## Comparing maximum zone-centre phonon frequency without LO shift and formation energy across crystals of space group Pnma

The following table covers 14 crystals of space group Pnma. It shows their calculated maximum zone-centre phonon frequency without LO shift and formation energy, obtained with PET-OMat-S in UPET.

```
crystal  max. phonon at Γ, no LO shift (cm⁻¹)  formation energy (eV/atom)
NiGe                                   263.37                     −0.2925
HfTaSi                                 390.47                     −0.6845
NaAgSe                                 173.65                     −0.6282
LiNiP                                  408.69                     −0.6944
MnCoN                                  453.29                      0.0016
CsGeBr3                                191.31                     −1.2342
ThNi                                   165.63                     −0.4336
Rh2P                                   407.96                     −0.6274
CoReP                                  469.23                     −0.3559
ZnBiS                                  289.61                     −0.2326
W3C                                    604.93                      0.1658
Mg3AsN                                 544.58                     −0.7501
NiSi                                   410.27                     −0.4779
AgBiS                                  295.05                     −0.0691
```

The formation energy is highest for W3C (0.1658 eV/atom) and lowest for CsGeBr3 (−1.2342 eV/atom). The maximum zone-centre phonon frequency without LO shift does not follow the formation energy in any obvious way. Neither one rises or falls with the other across the table. The formation energy alone does not fix the maximum zone-centre phonon frequency without LO shift. NaAgSe and Rh2P have a similar formation energy, −0.6282 eV/atom and −0.6274 eV/atom, and still a clearly different maximum zone-centre phonon frequency without LO shift, 173.65 cm⁻¹ and 407.96 cm⁻¹.